### Calculated density and volume per atom: crystals that contain magnesium

For 9 crystals that contain magnesium, we calculated the density and volume per atom with SevenNet-l3i5, using SevenNet 0.13.0. The results are collected in the table. You do not need a calculation for the mean atomic mass: it is determined by the formula alone.

| crystal | structure | density (g/cm³) | volume per atom (Å³) | mean atomic mass (u) |
|---|---|---|---|---|
| MgCd3O4 | Cmmm | 6.9 | 12.7 | 53 |
| CaMg2As2 | P-3m1 | 3.3 | 23.8 | 48 |
| La2MgMnO6 | R-3 | 6.2 | 12.0 | 45 |
| Mg3Se2S | Imm2 | 2.8 | 25.6 | 44 |
| YMg2PO2 | I4/mmm | 3.7 | 15.1 | 33 |
| Mg14ZnSb | P-6m2 | 2.4 | 22.4 | 33 |
| Mg3P2 | P-3m1 | 2.3 | 19.6 | 27 |
| MgSnB2O6 | R-3 | 4.3 | 10.0 | 26 |
| LiMg14BiO16 | P4/mmm | 4.1 | 10.3 | 25 |

As a tendency, a crystal with a larger volume per atom has a lower density. Not every pair fits. Take MgCd3O4 (volume per atom 12.7 Å³, density 6.9 g/cm³) and MgSnB2O6 (volume per atom 10.0 Å³, density 4.3 g/cm³): MgCd3O4 has the larger volume per atom, yet its density is higher. Why is MgCd3O4 denser than MgSnB2O6 when its volume per atom is larger? Its atoms are heavier on average: 53 u for MgCd3O4 and 26 u for MgSnB2O6. With density equal to mean atomic mass over volume per atom, this accounts for the difference. Comparing CaMg2As2 with Mg3P2 gives another case of this kind. Of the two, CaMg2As2 has the larger volume per atom (23.8 Å³, compared with 19.6 Å³), yet its density (3.3 g/cm³) is higher than that of Mg3P2 (2.3 g/cm³). Because density equals the mean atomic mass divided by the volume per atom, CaMg2As2 can be denser than Mg3P2 despite its larger volume per atom. Its mean atomic mass is 48 u, against 27 u for Mg3P2. Of all crystals in the table, Mg3Se2S has the largest volume per atom (25.6 Å³), and MgSnB2O6 has the smallest volume per atom (10.0 Å³).